Results for crystals that contain tungsten: shear modulus and volume per atom

The table below lists the shear modulus and volume per atom of 12 crystals that contain tungsten, which we calculate with PBEsol in VASP 6.6.1.

```
crystal      structure  shear modulus (GPa)  volume per atom (Å³)
NiW2B2            Immm               208.25                10.172
ReWO6           P4/mmm               129.24                13.580
WC            wurtzite                62.60                12.390
Ti6Co2NiW3        Cmmm                65.19                14.199
TaNbRuW          F-43m               120.63                15.839
WSi3C4           P-43m               100.67                11.212
Ta2WMoC4          Pmm2               196.75                10.777
TiWO5           Pmc2_1                15.56                15.966
Co3W        Cu3Au type               167.92                11.180
W2MoSi6           C222               158.56                13.297
TaIrWMo          F-43m                90.33                15.641
NiRuWMo           Pmm2               109.98                13.720
```

The table shows a general tendency for the volume per atom to decrease as the shear modulus increases, although not in every case. An exception is TaNbRuW: its shear modulus of 120.63 GPa is higher than that of WC (62.60 GPa), while its volume per atom of 15.839 Å³ is larger than that of WC (12.390 Å³).